### Crystals of space group P2/m that contain sulfur: calculated lattice parameter b and density

The table contains 16 crystals of space group P2/m that contain sulfur. For each crystal it shows the lattice parameter b and density, calculated with PBE+D3(BJ) in the unnamed plane-wave code.

| crystal | b (Å) | density (g/cm³) |
|---|---|---|
| TiPtSe2S2 | 3.55 | 6.51 |
| Sb2TeSeS | 4.06 | 5.91 |
| HfSeS | 3.66 | 6.96 |
| HfSnS4 | 3.63 | 5.28 |
| HfTiSe2S2 | 3.54 | 5.86 |
| PtWS4 | 3.39 | 7.68 |
| Bi4Se3S3 | 4.08 | 7.21 |
| Sb4Te3S3 | 4.08 | 5.83 |
| SnSeS | 3.76 | 5.28 |
| NbSbS4 | 3.55 | 4.43 |
| ZrHfS4 | 3.62 | 5.07 |
| Al4Se3S3 | 3.56 | 3.70 |
| TiSnS4 | 3.52 | 3.98 |
| Ga4Se3S3 | 3.62 | 4.97 |
| In4Te3S3 | 3.97 | 5.92 |
| ZrSnS4 | 3.64 | 4.19 |

For these crystals, the density and the lattice parameter b are not related in any obvious way. Of all crystals in the table, PtWS4 has the highest density and Al4Se3S3 the lowest. Calculations of this kind do not show whether all of these crystals can be made. Some of them exist only on paper.